Minimum direct gap, electron affinity and ionisation energy for a set of films that contain strontium

The table lists 12 films that contain strontium. For each one it gives the minimum direct gap, electron affinity and ionisation energy. All values were calculated with PBEsol in SIESTA. A separate method, PBE, was used earlier to relax the crystal structures.

| crystal | crystal structure | film | minimum direct gap (eV) | electron affinity (eV) | ionisation energy (eV) |
|---|---|---|---|---|---|
| Sr2TiSnO6(100) | I4/m | 11.3 Å | 2.6 | 3.362 | 5.98 |
| SrSnO3(100) | Pnma | 11.6 Å | 1.1 | 4.718 | 5.86 |
| Sr2ZrTiO6(100) | I4/m | 11.4 Å | 2.9 | 2.910 | 5.79 |
| Sr2HfSnO6(100) | I4/m | 8.7 Å | 2.4 | 3.375 | 5.73 |
| SrHfO3(100) | I4/mcm | 8.7 Å | 3.7 | 2.021 | 5.69 |
| Sr2ZnWO6(010) | P2_1/c | 8.5 Å | 2.2 | 3.280 | 5.43 |
| SrCaTi2O6(100) | I-42m | 5.5 Å | 3.2 | 2.186 | 5.35 |
| SrCd2Sb2(11-20) | P-3m1 | 9.6 Å | 0.7 | 3.142 | 3.88 |
| SrH2(111) | fluorite | 16.9 Å | 2.7 | 2.687 | 3.72 |
| SrLaI4(001) | C2/c | 6.2 Å | 0.5 | 2.512 | 2.98 |
| Sr4Bi2O(100) | I4/mmm | 5.1 Å | 1.1 | 1.535 | 2.59 |
| SrCa2MgPb2(100) | Pmn2_1 | 5.1 Å | 0.3 | 1.370 | 1.71 |

SrSnO3(100) has the largest electron affinity in the table, at 4.718 eV. SrCa2MgPb2(100) has the smallest, at 1.370 eV. Sort the crystals by electron affinity, and the ionisation energy mostly climbs along with it. Not every crystal fits. SrCd2Sb2(11-20) has a larger electron affinity than SrHfO3(100), 3.142 eV against 2.021 eV. Yet its ionisation energy is lower, 3.88 eV against 5.69 eV. The 3 crystals that contain tin have a mean electron affinity of 3.818 eV. The others average 2.405 eV.